# Crystals of space group P3m1: lattice parameter a and density of states near the Fermi level

The lattice parameter a and density of states near the Fermi level given here for 9 crystals of space group P3m1 are computed values. They come from PBE+D3(BJ) calculations carried out with GPAW 26.7.0.

| crystal | a (Å) | DOS within 0.2 eV of the Fermi level (states/eV per atom) |
|---|---|---|
| VSnSe3S | 3.5909 | 0.339 |
| Li2Ga2Se3S | 3.7189 | 0.123 |
| InAuSeS | 4.1974 | 0.159 |
| NbVSe2S2 | 3.2950 | 0.621 |
| TiSn2Te3Se3 | 3.8295 | 0.423 |
| Ti2TeSe2S | 3.4386 | 0.596 |
| ZrTi2Se5S | 3.5536 | 0.236 |
| V2TeSe2S | 3.3035 | 0.512 |
| Nb2Te2SeS | 3.4853 | 1.052 |

There is an inverse tendency between density of states near the Fermi level and lattice parameter a. Crystals with a higher density of states near the Fermi level mostly show a smaller lattice parameter a. An example against the trend is TiSn2Te3Se3. Its density of states near the Fermi level of 0.423 states/eV per atom exceeds the 0.236 states/eV per atom of ZrTi2Se5S. Its lattice parameter a of 3.8295 Å is nonetheless larger than that of ZrTi2Se5S, which is 3.5536 Å. Of all crystals listed, InAuSeS has the largest lattice parameter a (4.1974 Å). NbVSe2S2 has the smallest lattice parameter a (3.2950 Å). The 3 crystals that contain vanadium have a mean lattice parameter a of 3.3965 Å. For the others, the mean is 3.7039 Å. Calculations of this kind do not show whether all of these crystals can be made. Some of them exist only on paper.